The table below gives the calculated gap between filled and empty levels and maximum atomic spin moment of 16 point defects in crystals that contain vanadium, obtained with r2SCAN in VASP 6.6.1.

| crystal | crystal structure | defect | gap between filled and empty levels (eV) | max. spin moment of an atom (μB) |
|---|---|---|---|---|
| Ba3V2O8 | R-3m | Hf-doped, cell of 26 atoms | 0.561 | 0.4 |
| LiVMnO4 | Cmcm | 6.25% N | 0.202 | 4.4 |
| Na3VO4 | I-42m | Zr-doped, cell of 32 atoms | 0.000 | 0.2 |
| ScVO4 | I4_1/a | 10% Pb | 0.000 | 0.1 |
| CsVBr3 | P6_3/mmc | Cs vacancy, cell of 29 atoms | 0.000 | 2.5 |
| MgV2O6 | Amm2 | N-doped, cell of 36 atoms | 0.836 | 0.6 |
| VS2O8 | R3 | N-doped, cell of 33 atoms | 0.665 | 1.0 |
| VCu3S4 | I-42m | Mo-doped, cell of 32 atoms | 0.000 | 0.6 |
| Mg2VBr6 | P-31m | Zn-doped, cell of 27 atoms | 1.838 | 2.7 |
| ZrVF6 | Fm-3m | V vacancy, cell of 31 atoms | 0.000 | 2.3 |
| V2O5 | Pmmn | Ru-doped, cell of 28 atoms | 0.640 | 0.5 |
| MgVO3 | Cmcm | Fe-doped, cell of 40 atoms | 0.000 | 4.0 |
| LaVO4 | I4_1/amd | 4.17% N | 1.094 | 0.6 |
| VSeO4 | P2_1/c | Se vacancy, cell of 47 atoms | 0.172 | 1.0 |
| NbVO5 | Cm | Hf-doped, cell of 28 atoms | 1.100 | 0.7 |
| Ta2NbVO10 | Pm | 5% N | 0.483 | 0.5 |

The values give no clear sign that gap between filled and empty levels and maximum atomic spin moment are connected in this set. The 3 crystals that contain magnesium have a mean gap between filled and empty levels of 0.891 eV, against 0.378 eV for the rest.